**Data set: band gap and net spin moment per atom of crystals that contain oxygen**

The data set covers 18 crystals that contain oxygen. For each of them the band gap and net spin moment per atom were calculated in VASP with mBJ, and the results are listed in the table. Structural relaxation was done in a separate, earlier step with r2SCAN, and the values here were computed on the resulting structures.

| crystal | band gap (eV) | net moment per atom (μB) |
|---|---|---|
| KMgNiIO6 (P312) | 4.0 | 0.200 |
| MnH4Cl2O2 (C2/m) | 3.7 | 0.556 |
| BaSrNiWO6 (F-43m) | 3.5 | 0.200 |
| HfTiNi2O6 (R3) | 3.4 | 0.400 |
| ZrMnO3 (R-3) | 3.2 | 0.000 |
| Sr2NiWO6 (I4/m) | 3.2 | 0.200 |
| NiWPb2O6 (Fm-3m) | 3.0 | 0.200 |
| CoRh2O4 (spinel) | 2.4 | 0.000 |
| Al2CuO4 (Imma) | 2.1 | 0.143 |
| La2ScFeO6 (R-3) | 2.1 | 0.500 |
| Fe2Se3O9 (P6_3/m) | 2.1 | 0.714 |
| Mn3TeO6 (R-3) | 1.8 | 1.500 |
| NaY2FeO6 (R-3) | 1.8 | 0.300 |
| TiMnO3 (R3c) | 1.7 | 0.000 |
| Ba2LaRuO6 (P-1) | 1.6 | 0.300 |
| MnGeO3 (R3c) | 1.5 | 1.000 |
| CaNi2O4 (I4_1/a) | 1.4 | 0.286 |
| CaMgNi4O8 (I-4) | 1.1 | 0.286 |

No clear trend connects the band gap with the net spin moment per atom here.